# Minimum direct gaps for a set of crystals of space group R3m that contain selenium

The table below gives the minimum direct gaps of 7 crystals of space group R3m that contain selenium, calculated with HSE06@PBE in GPAW. The calculations used crystal structures that had previously been relaxed with r2SCAN. The mean atomic mass in the table is not a result of the calculations. It follows directly from the formula.

\begin{tabular}{lrr}
\hline
crystal & minimum direct gap (eV) & mean atomic mass (u) \\
\hline
Zn4CdTe4Se & 1.08 & 96.33 \\
SnPbTeSe & 0.41 & 133.12 \\
Tl3BiSe3 & 1.44 & 151.29 \\
ZnCdTeSe & 1.46 & 96.09 \\
Mg2TeSe & 2.52 & 63.80 \\
MgCdSe2 & 2.14 & 73.66 \\
GeSnTeSe & 0.67 & 99.48 \\
\hline
\end{tabular}

Crystals with a higher mean atomic mass tend, on the whole, to have a smaller minimum direct gap. An exception can be seen in Tl3BiSe3, whose mean atomic mass (151.29 u) is higher than that of GeSnTeSe (99.48 u), while its minimum direct gap (1.44 eV) is larger than that of GeSnTeSe (0.67 eV).